### Calculated shortest interatomic distance and volume per atom for crystals that contain niobium

For 14 crystals that contain niobium I calculated the shortest interatomic distance and volume per atom with PBEsol, using the unnamed code, and collected the results below.

| crystal | shortest distance (Å) | volume per atom (Å³) |
|---|---|---|
| LiNbO2 (P6_3/mmc) | 2.10 | 9.4 |
| KNbO3 (cubic perovskite) | 1.99 | 12.7 |
| KNbO3 (P4mm) | 1.86 | 12.8 |
| Nb2N (P-31m) | 2.14 | 13.2 |
| Nb2O5 (C2/m) | 1.78 | 13.9 |
| NbSi2 (P6_422) | 2.56 | 14.4 |
| NbRu (CsCl type) | 2.72 | 15.5 |
| NbRu (P4/mmm) | 2.73 | 15.5 |
| NbPS (Immm) | 2.22 | 15.8 |
| NbAs (CsCl type) | 2.75 | 16.1 |
| Nb3Ga (Pm-3n) | 2.56 | 16.8 |
| NbAs (I4_1md) | 2.60 | 17.1 |
| Nb4GaSe8 (F-43m) | 2.43 | 21.4 |
| NbSb2 (C2/m) | 2.79 | 22.2 |

- The shortest interatomic distance runs from 1.78 Å for Nb2O5 up to 2.79 Å for NbSb2.
- There is a rough trend. A larger volume per atom usually comes with a larger shortest interatomic distance.
- Nb4GaSe8 and NbRu (P4/mmm) go against this. Nb4GaSe8 has the larger volume per atom of the two (21.4 Å³ against 15.5 Å³), yet its shortest interatomic distance is smaller: 2.43 Å against 2.73 Å.
- NbPS and NbAs (CsCl type) have nearly the same volume per atom (15.8 Å³ and 16.1 Å³) but clearly different values of shortest interatomic distance: 2.22 Å and 2.75 Å.